Table of calculated band gaps for crystals of space group Pm-3m that contain sulfur

We calculated the band gaps of 6 crystals of space group Pm-3m that contain sulfur using LDA as implemented in Elk 10.4.9, and the results are collected in the following table. Prior to these calculations, all structures were relaxed with PBEsol. The column of mean atomic masses is derived from the formulas and is not a result of the calculations.

| crystal | band gap (eV) | mean atomic mass (u) |
|---|---|---|
| Sr4SeS3 | 2.2 | 65.70 |
| BaSr3S4 | 2.1 | 66.05 |
| Cd4SeS3 | 0.0 | 78.10 |
| Ba3SrS4 | 2.0 | 78.48 |
| Sn4SeS3 | 0.0 | 81.25 |
| Sn4Se3S | 0.0 | 92.98 |

A smaller band gap is mostly found in crystals whose mean atomic mass is higher. This trend does not hold for every pair, however. Of Ba3SrS4 and Cd4SeS3, Ba3SrS4 has the higher mean atomic mass (78.48 u against 78.10 u), yet its band gap (2.0 eV) is larger than that of Cd4SeS3 (0.0 eV).

Although Cd4SeS3 and Ba3SrS4 have nearly the same mean atomic mass (78.10 u and 78.48 u), their band gaps differ clearly, at 0.0 eV and 2.0 eV. A mean band gap of 2.1 eV is found for the 3 crystals that contain strontium, against 0.0 eV for the remaining crystals.